Calculations with SevenNet-l3i5 in SevenNet 0.13.0 give the mean nearest-neighbour distance, formation energy and density of the 11 crystals that contain aluminium shown in the table. Mean atomic mass is fixed by the formula and needs no calculation.

| crystal | mean nearest-neighbour distance (Å) | formation energy (eV/atom) | density (g/cm³) | mean atomic mass (u) |
|---|---|---|---|---|
| MgAl2 (CdI2 type) | 2.8727 | 0.027 | 2.33 | 26.09 |
| MgAlSi (P4/nmm) | 2.6665 | -0.011 | 2.42 | 26.46 |
| AlAgS2 (I-42d) | 2.3536 | -0.771 | 3.80 | 49.74 |
| Al3InAsN3 (Pm) | 1.9834 | -0.645 | 4.54 | 39.09 |
| ScAlGa2In2N6 (Cm) | 1.9907 | -0.614 | 5.44 | 43.76 |
| Al6CoRu3 (P3m1) | 2.4945 | -0.505 | 5.74 | 52.40 |
| Ba3SrNb2Al2O12 (I4mm) | 2.1482 | -2.840 | 5.87 | 46.57 |
| TiAlCu2 (Heusler) | 2.6078 | -0.318 | 6.14 | 50.49 |
| Al4Co15 (P4/mmm) | 2.4723 | -0.121 | 7.44 | 52.21 |
| Al2Ni9Ge (P4/mmm) | 2.5134 | -0.405 | 8.03 | 54.57 |
| TaNbAl2Pb4O12 (I4/mmm) | 2.1099 | -2.138 | 8.86 | 67.43 |

The highest formation energy, 0.027 eV/atom, belongs to MgAl2, the lowest, -2.840 eV/atom, to Ba3SrNb2Al2O12. The formation energy broadly follows the mean nearest-neighbour distance: crystals whose mean nearest-neighbour distance is larger mostly have a higher formation energy. Ba3SrNb2Al2O12 departs from this: its mean nearest-neighbour distance is larger than that of Al3InAsN3 (2.1482 Å against 1.9834 Å), yet its formation energy is lower (-2.840 eV/atom against -0.645 eV/atom).